Computed formation energy, volume per atom and band gap for a set of crystals of space group I4/mcm

The following table collects formation energy, volume per atom and band gap for 8 crystals of space group I4/mcm. These are calculated values, obtained with WC using SIESTA 5.4.2. The mean atomic mass in the table is not a result of the calculations. It follows directly from the formula.

```
crystal  formation energy (eV/atom)  mean atomic mass (u)  volume per atom (Å³)  band gap (eV)
SrHfO3                      −3.5774                 62.82                  13.5           4.02
LuScO3                      −3.0120                 53.58                  13.0           0.76
InTlS2                      −0.5630                 95.83                  25.1           0.70
InP                          0.2067                 72.90                  20.7           0.00
PdPb2                       −0.2075                173.61                  23.5           0.00
CoGe2                       −0.1698                 68.06                  13.8           0.00
PdGe2                       −0.2109                 83.89                  16.9           0.00
Cd2Pd                       −0.2802                110.41                  19.0           0.00
```

Crystals with a higher mean atomic mass tend to have a larger volume per atom as well. The tendency is not without exceptions. Compare PdPb2 with InTlS2: the mean atomic mass of PdPb2, 173.61 u, is higher than the 95.83 u of InTlS2, and yet the volume per atom of PdPb2, 23.5 Å³, is smaller than that of InTlS2, 25.1 Å³. Of all the crystals listed, InTlS2 has the largest volume per atom, at 25.1 Å³. The smallest volume per atom belongs to LuScO3, at 13.0 Å³.